The table lists the lattice parameter a and formation energy of 9 crystals of space group I-4m2, as calculated with TPSS in VASP 6.6.1.

| crystal | a (Å) | formation energy (eV/atom) |
|---|---|---|
| Ga3B2N5 | 2.8996 | -0.469 |
| Al2Ga3N5 | 3.1657 | -0.895 |
| AlGa2As2N | 3.7721 | -0.189 |
| SrGaCuP2 | 3.8561 | -0.583 |
| AlGa2As2P | 3.9821 | -0.407 |
| AlGa2SbAs2 | 4.1530 | -0.292 |
| In3SbP2 | 4.3702 | -0.111 |
| In3SbAs2 | 4.4780 | -0.138 |
| HgPb4S5 | 4.5744 | -0.276 |

Of the listed crystals, In3SbP2 has the highest formation energy, at -0.111 eV/atom, and Al2Ga3N5 the lowest, at -0.895 eV/atom. In general, the formation energy is higher where the lattice parameter a is larger. One exception is given by AlGa2As2P and AlGa2As2N, with values of lattice parameter a of 3.9821 Å and 3.7721 Å and values of formation energy of -0.407 eV/atom and -0.189 eV/atom. Here the crystal with the larger lattice parameter a, AlGa2As2P, has the lower formation energy. The mean formation energy is -0.472 eV/atom for the 6 crystals that contain gallium and -0.175 eV/atom for all others.